Runs with PBEsol in VASP give the elastic constant C11 and minimum optical phonon frequency of 8 crystals of space group P4/nmm that contain bismuth shown below.

| crystal | C11 (GPa) | min. optical phonon at Γ (cm⁻¹) |
|---|---|---|
| TaSiBi | 216.40 | 74.6 |
| InBi | 66.52 | 43.9 |
| LiMgBi | 63.74 | 46.7 |
| KMgBi | 50.41 | 54.6 |
| RbMgBi | 47.04 | 52.3 |
| CsMgBi | 42.21 | 46.5 |
| RbZnBi | 37.63 | 26.8 |
| CsZnBi | 35.83 | 32.0 |

At the top in minimum optical phonon frequency stands TaSiBi with 74.6 cm⁻¹, at the bottom RbZnBi with 26.8 cm⁻¹. As a rule, where the elastic constant C11 is higher, the minimum optical phonon frequency is higher too. Compare InBi with RbMgBi: the elastic constant C11 of InBi is higher at 66.52 GPa (against 47.04 GPa), but its minimum optical phonon frequency of 43.9 cm⁻¹ is lower than the 52.3 cm⁻¹ of RbMgBi. The minimum optical phonon frequency declines through the series KMgBi 54.6 cm⁻¹, RbMgBi 52.3 cm⁻¹, CsMgBi 46.5 cm⁻¹, one group step at a time.